### Comparing mean nearest-neighbour distance and density across crystals of two elements

We use tblite with GFN1-xTB to calculate the mean nearest-neighbour distance and density of 14 crystals of two elements. The table shows the results.

```
crystal        mean nearest-neighbour distance (Å)  density (g/cm³)
GeSn5 (P3m1)                                2.7145            5.717
SiGe (P3m1)                                 2.4567            3.621
Si3Ge2 (Imm2)                               2.4484            3.333
GeC11 (P-6m2)                               1.5555            2.679
Bi2Se3 (Pnma)                               2.7255            8.648
SiGe5 (Imm2)                                2.4866            4.524
Si6Sn (R3m)                                 2.4464            2.926
MoSe2 (R3m)                                 2.5915            6.962
Ge7Sn5 (R3)                                 2.5229            5.643
Si3Ge2 (Cm)                                 2.4415            3.330
NbW6 (C2/m)                                 2.7657           16.916
SiGe (Pmna)                                 2.4421            3.627
Si4Sn (R-3m)                                2.4285            3.240
Ti8N5 (P-4m2)                               2.0853            5.128
```

The density ranges from 2.679 g/cm³ for GeC11 up to 16.916 g/cm³ for NbW6. As a rule, the table shows a larger mean nearest-neighbour distance for crystals whose density is higher. Compared with Si3Ge2 (Imm2), Ti8N5 goes against the trend. It has a higher density, 5.128 g/cm³ instead of 3.333 g/cm³, and still its mean nearest-neighbour distance of 2.0853 Å is smaller than the 2.4484 Å of Si3Ge2 (Imm2). The 7 crystals that contain silicon have a mean density of 3.514 g/cm³, while the others average 7.385 g/cm³.